### Crystals that contain germanium: calculated mean nearest-neighbour distance and formation energy

For 11 crystals that contain germanium, the mean nearest-neighbour distance and formation energy given below were calculated with PBEsol using VASP.

```
crystal,mean nearest-neighbour distance (Å),formation energy (eV/atom)
Cu2Ge (P-62m),2.494,0.0499
WMoSi2Ge2 (P4mm),2.621,-0.3050
Ge2BiSbS5 (Cm),2.538,-0.2700
Ru2W2Si7Ge (Pm),2.493,-0.3685
Ge6Sn2TeSe7 (Pm),2.701,-0.2636
Si2GeSn2 (R3m),2.531,0.1214
PtRu3Si3Ge (Pm),2.431,-0.5857
ZrNiGe (half-Heusler),2.521,-0.8448
Mg3BeGe4P8 (C2),2.323,-0.2491
TiPdGe2 (Pmn2_1),2.569,-0.4474
CoNi3Si3Ge (Pm),2.274,-0.5436
```

Knowing the mean nearest-neighbour distance of a crystal in this table says little about its formation energy. Of all entries, Si2GeSn2 has the highest formation energy (0.1214 eV/atom) and ZrNiGe has the lowest (-0.8448 eV/atom).